**Results for crystals of space group R3m: elastic constant C44, elastic constant C12 and elastic constant C13**

The table below lists the elastic constant C44, elastic constant C12 and elastic constant C13 of 8 crystals of space group R3m, as calculated with rVV10 in the unnamed plane-wave code.

```
crystal      C44 (GPa)  C12 (GPa)  C13 (GPa)
Al2TeSe            8.6       21.1       11.3
SnSb2Te2Se2       25.5       22.0       24.8
MoSe2             14.3       42.3       17.4
WO2               13.6      168.4       15.5
WTe2              14.4       26.7       16.5
WS2               14.5       54.1       15.8
GeTe              22.8       19.4       20.3
WSe2              13.7       38.5       16.7
```

The highest elastic constant C13 in the table belongs to SnSb2Te2Se2 (24.8 GPa). The lowest belongs to Al2TeSe (11.3 GPa). In general, crystals with a higher elastic constant C44 also have a higher elastic constant C13, although the relation is not strict. This does not hold for WS2 and MoSe2. The elastic constant C44 is 14.5 GPa for WS2 and 14.3 GPa for MoSe2, whereas the elastic constant C13 is 15.8 GPa for WS2 and 17.4 GPa for MoSe2, so that the elastic constant C13 of WS2 is lower. Substituting one element by its heavier group neighbours does not change the elastic constant C13 monotonically (WO2 15.5 GPa, WS2 15.8 GPa, WSe2 16.7 GPa, WTe2 16.5 GPa).